**Calculated change in volume per atom and maximum atomic spin moment of aluminium-doped crystals**

The following table gives the change in volume per atom and maximum atomic spin moment of 10 aluminium-doped crystals, as calculated in the unnamed plane-wave code with PBE.

```json
[
  {"crystal": "KMn2As2", "crystal structure": "I4/mmm", "defect": "Al-doped, cell of 25 atoms", "change in volume (%)": 2.055, "max. spin moment of an atom (μB)": 3.13},
  {"crystal": "InFe2Co4Sb", "crystal structure": "R-3m", "defect": "Al-doped, cell of 32 atoms", "change in volume (%)": -1.623, "max. spin moment of an atom (μB)": 2.95},
  {"crystal": "VFeB2", "crystal structure": "Amm2", "defect": "Al-doped, cell of 28 atoms", "change in volume (%)": 1.128, "max. spin moment of an atom (μB)": 1.74},
  {"crystal": "CoNiCu2", "crystal structure": "Cm", "defect": "Al-doped, cell of 24 atoms", "change in volume (%)": 0.836, "max. spin moment of an atom (μB)": 1.60},
  {"crystal": "ZrNiF6", "crystal structure": "Fm-3m", "defect": "Al-doped, cell of 32 atoms", "change in volume (%)": -4.285, "max. spin moment of an atom (μB)": 1.47},
  {"crystal": "Mg2SnO4", "crystal structure": "Imma", "defect": "Al-doped, cell of 28 atoms", "change in volume (%)": -3.028, "max. spin moment of an atom (μB)": 0.20},
  {"crystal": "TiSiO4", "crystal structure": "P2", "defect": "Al-doped, cell of 36 atoms", "change in volume (%)": 0.203, "max. spin moment of an atom (μB)": 0.11},
  {"crystal": "Cs2SnCl6", "crystal structure": "Fm-3m", "defect": "Al-doped, cell of 36 atoms", "change in volume (%)": -1.214, "max. spin moment of an atom (μB)": 0.11},
  {"crystal": "In4SiGe3O14", "crystal structure": "R-3m", "defect": "Al-doped, cell of 44 atoms", "change in volume (%)": -0.090, "max. spin moment of an atom (μB)": 0.08},
  {"crystal": "Mg2SiSnO6", "crystal structure": "R3", "defect": "Al-doped, cell of 70 atoms", "change in volume (%)": 0.740, "max. spin moment of an atom (μB)": 0.04}
]
```

There is no clear connection between the maximum atomic spin moment and the change in volume per atom of these crystals.